## Reading a table of point defects in crystals that contain aluminium: maximum atomic spin moment and gap between filled and empty levels

We begin with a table of 9 point defects in crystals that contain aluminium, giving the maximum atomic spin moment and gap between filled and empty levels of each as calculated with HSE06+D3(BJ) in the program VASP. It should be borne in mind that the atomic positions and cell shapes come from a prior relaxation with PBE.

```
crystal	crystal structure	defect	max. spin moment of an atom (μB)	gap between filled and empty levels (eV)
AlGa2SbAs2	Cm	As-on-Al antisite (site 1 of 2), cell of 36 atoms	0.0	0.632
AlInS3	R-3	12.5% Cd	0.1	0.286
Al5AsP4	R3m	P vacancy (site 1 of 4), cell of 29 atoms	0.1	0.000
AlGa5As6	R3	Al-on-As antisite (site 3 of 4), cell of 48 atoms	0.1	0.220
AlInAsP	P3m1	In vacancy, cell of 35 atoms	0.1	0.000
AlN	zinc blende	12.5% Zn	0.2	0.000
AlCl3	–	12.5% Ge, sheet	0.3	1.104
Al2AsP	R3m	Al vacancy (next to 1 As and 3 P), cell of 27 atoms	0.3	0.534
MgAlGaO4	R3m	25% N	0.7	0.000
```

Setting the maximum atomic spin moment against the gap between filled and empty levels, we find no consistent pattern in these crystals.